The table lists the density, lattice parameter a and formation energy of 10 crystals of space group P-43m. All values were calculated with r2SCAN+D3(BJ)-ATM in the unnamed plane-wave code.

<table>
<tr><th>crystal</th><th>density (g/cm³)</th><th>a (Å)</th><th>formation energy (eV/atom)</th></tr>
<tr><td>Hg4TeSe3</td><td>7.92</td><td>6.2556</td><td>−0.22</td></tr>
<tr><td>Hg4Te3Se</td><td>7.83</td><td>6.4479</td><td>−0.19</td></tr>
<tr><td>In4Bi3Sb</td><td>6.74</td><td>6.6760</td><td>−0.09</td></tr>
<tr><td>In4SbN3</td><td>6.66</td><td>5.3758</td><td>0.20</td></tr>
<tr><td>In4SbAs3</td><td>5.62</td><td>6.1984</td><td>−0.31</td></tr>
<tr><td>TaCu3S4</td><td>5.12</td><td>5.4532</td><td>−0.76</td></tr>
<tr><td>In4SbP3</td><td>5.06</td><td>6.0462</td><td>−0.28</td></tr>
<tr><td>Zn3CdS4</td><td>4.38</td><td>5.4911</td><td>−0.97</td></tr>
<tr><td>VCu3S4</td><td>4.03</td><td>5.3393</td><td>−0.75</td></tr>
<tr><td>Zn3BeS4</td><td>3.85</td><td>5.2407</td><td>−1.08</td></tr>
</table>

The density was highest for Hg4TeSe3 and lowest for Zn3BeS4, with values of 7.92 g/cm³ and 3.85 g/cm³. A larger lattice parameter a tended to go with a higher density in this table. Not every pair followed it. In4SbP3 had a larger lattice parameter a than In4SbN3 (6.0462 Å against 5.3758 Å), but a density of 5.06 g/cm³, which was lower than the 6.66 g/cm³ of In4SbN3. Another exception was found for In4Bi3Sb, which had a larger lattice parameter a than Hg4TeSe3 (6.6760 Å and 6.2556 Å) but a density that was lower (6.74 g/cm³ and 7.92 g/cm³). The series In4SbN3 6.66 g/cm³, In4SbP3 5.06 g/cm³, In4SbAs3 5.62 g/cm³ differed in only one element, taken from successive rows of one group, yet its density followed no single direction.